Here we look at 8 point defects in crystals that contain selenium. The table shows their defect formation energy and maximum shift of a host atom. We calculated these values with PET-MAD-S 1.6+D3(BJ), using UPET.

```
crystal     crystal structure                                                                       defect  defect formation energy (eV)  max. shift of a host atom (Å)
Cd4Hg2Se5S                 Cm                                             S interstitial, cell of 37 atoms                           1.1                          1.254
ScZrAgSe4                Imma                                                 Sc vacancy, cell of 27 atoms                           7.3                          0.124
W4SeS7                      –                             S vacancy (site 3 of 3), sheet, cell of 35 atoms                           3.4                          0.092
BiSeI                    Pnma                                                  I vacancy, cell of 23 atoms                           1.9                          0.143
Zn4TeSe2S                P3m1                                            Se interstitial, cell of 33 atoms                           2.2                          1.063
WMoSe2S2                 P3m1                                           Se-on-W antisite, cell of 24 atoms                           5.5                          0.188
Ga2In2Se3S               P3m1  In interstitial, −0.5% biaxial strain in the (0001) plane, cell of 33 atoms                           1.3                          0.364
Mo2Se3S                  P3m1                             S-on-Se antisite (site 1 of 3), cell of 24 atoms                          −0.5                          0.024
```

Let us start with the maximum shift of a host atom. The S interstitial in Cd4Hg2Se5S has the largest maximum shift of a host atom in the table, at 1.254 Å. The S-on-Se antisite in Mo2Se3S has the smallest, at 0.024 Å. The maximum shift of a host atom and the defect formation energy do not follow each other in any clear way. Knowing one does not tell you the other in this table.

The defects are neutral. Their energies refer to exchanging atoms with the pure elements.